The ionisation energy, electron affinity and minimum direct gap of 7 films with (101) faces were obtained from r2SCAN calculations performed with the unnamed code and are collected in the table.

| crystal | crystal structure | film | ionisation energy (eV) | electron affinity (eV) | minimum direct gap (eV) |
|---|---|---|---|---|---|
| BaAlGeF(101) | P4/nmm | 7.7 Å | 2.2 | 2.026 | 0.1 |
| Si2Sn(101) | I4_1/amd | 12.0 Å, H-capped | 4.5 | 3.704 | 0.8 |
| Sr3Al2O6(101) | I4/mmm | 3.7 Å | 5.0 | 1.837 | 3.5 |
| ScVO4(101) | I4_1/a | 4.4 Å | 7.6 | 4.026 | 3.8 |
| GeO2(101) | P4_12_12 | 4.1 Å | 8.7 | 4.377 | 4.4 |
| LaNbO4(101) | I4_1/a | 14.6 Å | 5.5 | 0.902 | 4.7 |
| BeO(101) | P4_2/mnm | 7.0 Å | 7.5 | 1.329 | 6.2 |

The largest minimum direct gap in the table is found for BeO(101) (6.2 eV), and the smallest for BaAlGeF(101) (0.1 eV). Where the minimum direct gap is larger, the ionisation energy is mostly higher too. Not every pair fits. For LaNbO4(101) the minimum direct gap is 4.7 eV and the ionisation energy is 5.5 eV. For ScVO4(101) they are 3.8 eV and 7.6 eV. The ionisation energy of LaNbO4(101) is lower, although its minimum direct gap is larger.